**Electron affinity and band gap for a set of films that contain magnesium**

We report here the electron affinity and band gap of 10 films that contain magnesium, each calculated with revPBE in GPAW. For the geometries, we relied on an earlier relaxation with PBE.

```
crystal,crystal structure,film,electron affinity (eV),band gap (eV)
MgPbSeS(11-20),R3m,8.1 Å,3.08,2.000
Mg2Sn(111),antifluorite,3.9 Å,3.44,0.262
MgSiO3(001),C2/c,9.9 Å,3.00,3.000
SrMgS2(001),–,"12 Å, Mg at the surface",4.03,1.891
MgHgS2(11-20),R3m,4.1 Å,3.38,2.668
MgSnBi2(11-20),R3m,4.8 Å,3.77,0.671
MgCd2Se3(10-10),P6_3mc,11.3 Å,4.24,1.542
Mg2Zn8S5O5(11-20),–,"8 Å, O at the surface",3.62,1.812
MgSiN2(100),Pna2_1,13.3 Å,2.39,2.260
MgZnO2(11-20),P3m1,8.2 Å,3.40,2.175
```

At 4.24 eV, the electron affinity of MgCd2Se3(10-10) is the largest in the table. That of MgSiN2(100), 2.39 eV, is the smallest. Across the table, band gap and electron affinity broadly move in opposite directions. For SrMgS2(001) and Mg2Sn(111), the trend does not hold: the band gap is 1.891 eV for SrMgS2(001) and 0.262 eV for Mg2Sn(111), whereas the electron affinity is 4.03 eV and 3.44 eV, respectively, so the electron affinity of SrMgS2(001) is larger.